For this exercise we take 9 crystals of space group P2_1/c that contain sulfur and tabulate their formation energy and density, values that were calculated with PBEsol using VASP 6.6.1. Only the mean atomic mass does not stem from the calculations, since the formula already determines it.

```
crystal    formation energy (eV/atom)  density (g/cm³)  mean atomic mass (u)
PtSeS                         −0.2927            7.857                   102
Cu2BiS3                       −0.2281            5.728                    72
RbHSO4                        −1.6724            2.958                    26
Au2BiS3                       −0.1644            8.351                   117
La2S2O                        −2.7458            5.432                    72
Pt5S4                         −0.3819           12.368                   123
Ag2BiS3                       −0.1508            6.186                    87
LiCS2                         −0.3034            2.050                    21
Ca2ZrSnS6                     −1.4220            3.701                    48
```

The mean atomic mass and the density tend to rise together: where the mean atomic mass is higher, the density is usually higher too. We recall that density equals mean atomic mass over volume per atom. For a mass in u and a volume in Å³, a factor of 1.6605 turns this into a density in g/cm³. The density increases steadily through the series Cu2BiS3 5.728 g/cm³, Ag2BiS3 6.186 g/cm³, Au2BiS3 8.351 g/cm³, in which one element descends its group of the periodic table. Of all the crystals in the table, Pt5S4 has the highest density, 12.368 g/cm³, and LiCS2 the lowest, 2.050 g/cm³.